Listed below are the calculated effective electron mass and volume per atom of 7 crystals that contain cadmium. The calculations were done with PBE in CP2K. Unlike the other columns, the mean atomic mass does not come from the calculations but simply from the formula.

| crystal | structure | mean atomic mass (u) | electron mass (mₑ) | volume per atom (Å³) |
|---|---|---|---|---|
| Mg4ZnCdO6 | P-3m1 | 31 | 0.31 | 10.604 |
| ZnCdSn2O6 | R3 | 51 | 0.14 | 12.911 |
| V2ZnCdO7 | C2/m | 36 | 1.87 | 13.666 |
| MgZn2Cd3O6 | C2 | 49 | 0.08 | 14.649 |
| CdF2 | rutile | 50 | 0.43 | 16.172 |
| ZnCd2SeS2 | Imm2 | 72 | 0.10 | 25.330 |
| Cd6Te4SeS | P3 | 108 | 0.05 | 33.787 |

In most cases, a higher mean atomic mass goes together with a larger volume per atom. The trend does not hold for ZnCdSn2O6 and MgZn2Cd3O6. Although ZnCdSn2O6 has the higher mean atomic mass of the two (51 u against 49 u), its volume per atom is smaller than that of MgZn2Cd3O6 (12.911 Å³ against 14.649 Å³). Whether all of these crystals can be made is not something these calculations show, and some exist only on paper.